**Calculated mean nearest-neighbour distance, electron affinity, ionisation energy and surface energy of films with (010) faces**

For 6 films with (010) faces, we worked out the mean nearest-neighbour distance, electron affinity, ionisation energy and surface energy. The method was PBE, and the program was SIESTA. The table shows the values.

| crystal | crystal structure | film | mean nearest-neighbour distance (Å) | electron affinity (eV) | ionisation energy (eV) | surface energy (J/m²) |
|---|---|---|---|---|---|---|
| BaCl2(010) | Pnma | 4.7 Å | 3.060 | 1.5 | 7.614 | 0.219 |
| Ta2O5(010) | Cmmm | 19.4 Å | 1.943 | 4.4 | 5.328 | 0.664 |
| Na2PtO2(010) | Immm | 9.3 Å | 2.151 | 2.3 | 2.467 | 0.792 |
| Si2GeSnC2(010) | Cm | 3.4 Å | 1.955 | 3.6 | 4.893 | 0.815 |
| BaSrCuO3(010) | Imm2 | 8.1 Å | 2.150 | 2.5 | 2.965 | 0.874 |
| Li2PdO2(010) | Immm | 3.8 Å | 1.960 | 2.6 | 3.773 | 0.734 |

The ionisation energy and the surface energy tend to move in opposite directions. A crystal with a higher ionisation energy usually has a lower surface energy. Compare Si2GeSnC2(010) with Na2PtO2(010). The ionisation energy is higher for Si2GeSnC2(010) (4.893 eV) than for Na2PtO2(010) (2.467 eV). But the surface energy of Si2GeSnC2(010) (0.815 J/m²) is higher than that of Na2PtO2(010) (0.792 J/m²). The surface energy is highest for BaSrCuO3(010), at 0.874 J/m². It is lowest for BaCl2(010), at 0.219 J/m².